For 11 crystals that contain zinc, the table gives the effective hole mass and mean nearest-neighbour distance. These are calculated values, obtained with PBE in GPAW. The mean atomic mass column is derived from the formula and is not a computed property.

```
crystal,structure,hole mass (mₑ),mean atomic mass (u),mean nearest-neighbour distance (Å)
ZnSiN2,R3m,0.544,30.37,1.793
Mg2ZnGeO4,P2/m,1.287,31.33,2.159
Mg2ZnCdO4,P3m1,1.107,36.30,2.015
ZnCdGe2O6,R3,2.807,41.90,1.953
ZnTeO4,Pnma,2.211,42.83,1.871
Zn3CdO4,Amm2,0.241,46.57,2.008
MgZn2CdS4,Pm,0.503,49.46,2.395
ZnSe,zinc blende,0.221,72.18,2.482
HfZnP2,R3m,0.584,76.45,2.442
ZnCdSe2,P3m1,0.203,83.93,2.535
ZnPbTeSe,P3m1,0.493,119.79,2.671
```

At 2.671 Å, ZnPbTeSe tops the table in mean nearest-neighbour distance, while ZnSiN2 sits at the bottom with 1.793 Å. Looking down the table, you will see that a larger mean nearest-neighbour distance mostly comes with a higher mean atomic mass, although not in every case. There are exceptions, ZnTeO4 among them. Its mean atomic mass (42.83 u) is higher than that of Mg2ZnGeO4 (31.33 u), while its mean nearest-neighbour distance (1.871 Å) is smaller than that of Mg2ZnGeO4 (2.159 Å).